Crystals with the antifluorite structure: densities of states near the Fermi level

Below are calculated densities of states near the Fermi level for 8 crystals with the antifluorite structure. Method: r2SCAN, program: VASP. Before these calculations, the structures had been relaxed with PBEsol. Mean atomic mass is listed for reference. It follows from the formula.

\begin{tabular}{lrr}
\hline
crystal & mean atomic mass (u) & DOS within 0.2 eV of the Fermi level (states/eV per atom) \\
\hline
Pd2Si & 80.3 & 0.557 \\
Ti2Ni & 51.5 & 1.589 \\
Ti2Co & 51.6 & 0.885 \\
In2Au & 142.2 & 0.328 \\
Si2Sn & 58.3 & 0.535 \\
Zn2Pb & 112.7 & 0.259 \\
Ga2Au & 112.1 & 0.288 \\
Ti2Ru & 65.6 & 1.363 \\
\hline
\end{tabular}

The highest density of states near the Fermi level belongs to Ti2Ni (1.589 states/eV per atom), the lowest to Zn2Pb (0.259 states/eV per atom). Density of states near the Fermi level and mean atomic mass tend to move in opposite directions here. The crystals with a higher density of states near the Fermi level mostly show a lower mean atomic mass. Pd2Si and Si2Sn go against this. Pd2Si has the higher density of states near the Fermi level of the two (0.557 states/eV per atom against 0.535 states/eV per atom), yet its mean atomic mass is higher: 80.3 u against 58.3 u. For the 3 crystals that contain titanium, the density of states near the Fermi level averages 1.279 states/eV per atom. The others average 0.393 states/eV per atom.